**Films with (11-20) faces that contain nitrogen: minimum direct gap and electron affinity**

Table contents: minimum direct gap and electron affinity of 9 films with (11-20) faces that contain nitrogen, from SCAN calculations performed with VASP. The calculations used structures relaxed at the PBE level.

| crystal | crystal structure | film | minimum direct gap (eV) | electron affinity (eV) |
|---|---|---|---|---|
| Sc3AlN4(11-20) | R-3m | 4.7 Å | 0.30 | 3.26 |
| In2PN(11-20) | P3m1 | 9.7 Å | 0.49 | 4.83 |
| ZnCdBrN(11-20) | R3m | 3.5 Å | 0.52 | 4.10 |
| MgAl2N2(11-20) | R-3m | 9.1 Å | 1.21 | 3.15 |
| ScGaN2(11-20) | P3m1 | 8.5 Å | 2.07 | 2.47 |
| ScAlN2(11-20) | P3m1 | 10.0 Å | 2.59 | 1.86 |
| Al2PN(11-20) | P3m1 | 3.5 Å | 3.06 | 3.01 |
| AlN(11-20) | wurtzite | 7.8 Å | 3.17 | 2.73 |
| BN(11-20) | wurtzite | 7.7 Å | 4.78 | 2.42 |

- The electron affinity ranges from 1.86 eV for ScAlN2(11-20) to 4.83 eV for In2PN(11-20).
- A larger electron affinity is mostly accompanied by a smaller minimum direct gap.
- Al2PN(11-20) deviates from this trend: its electron affinity (3.01 eV) exceeds that of ScGaN2(11-20) (2.47 eV), yet its minimum direct gap (3.06 eV) is larger than that of ScGaN2(11-20) (2.07 eV).
- The tendency is also broken by AlN(11-20) relative to ScAlN2(11-20): electron affinity of 2.73 eV against 1.86 eV, but minimum direct gap of 3.17 eV against 2.59 eV, so the minimum direct gap of AlN(11-20) is larger despite its larger electron affinity.
- Crystals that contain scandium (3 in total) show a mean electron affinity of 2.53 eV, compared with 3.37 eV for the others.